Maximum zone-centre phonon frequency without LO shift, volume per atom and density of crystals that contain manganese

The table lists the maximum zone-centre phonon frequency without LO shift, volume per atom and density of 13 crystals that contain manganese, calculated with MEAM in LAMMPS.

```
crystal             max. phonon at Γ, no LO shift (cm⁻¹)  volume per atom (Å³)  density (g/cm³)
MnFe2 (Cmmm)                                       269.3                11.910             7.74
MnFe2Ni (Pmmm)                                     256.7                11.820             7.91
MnFe5Co (Cm)                                       293.7                11.721             7.96
MnFeNi2 (Pmmm)                                     269.8                11.600             8.17
MnFeNi2 (I-4m2)                                    267.5                11.594             8.17
MnFe2Co2 (Fmmm)                                    281.7                11.560             8.17
MnFe4Co3 (Cmm2)                                    301.1                11.522             8.20
MnFe2Ni3 (Pmma)                                    278.8                11.566             8.20
MnFe2Co3 (Cmmm)                                    310.4                11.561             8.22
Mn2FeNi9 (Cmmm)                                    311.2                11.278             8.51
MnFe2Co4Ni5 (Pmm2)                                 295.8                11.234             8.57
MnNi4 (I4/mmm)                                     303.1                11.222             8.57
MnCoNi6 (Pmm2)                                     295.7                11.171             8.66
```

- The highest maximum zone-centre phonon frequency without LO shift is found for Mn2FeNi9 and the lowest for MnFe2Ni, with 311.2 cm⁻¹ and 256.7 cm⁻¹.
- A higher density mostly goes with a higher maximum zone-centre phonon frequency without LO shift.
- MnCoNi6 runs against this: its density is higher than that of MnFe2Co3 (8.66 g/cm³ against 8.22 g/cm³), yet its maximum zone-centre phonon frequency without LO shift is lower (295.7 cm⁻¹ against 310.4 cm⁻¹).
- For the 6 crystals that contain cobalt, the mean maximum zone-centre phonon frequency without LO shift comes to 296.4 cm⁻¹. For the others it comes to 279.5 cm⁻¹.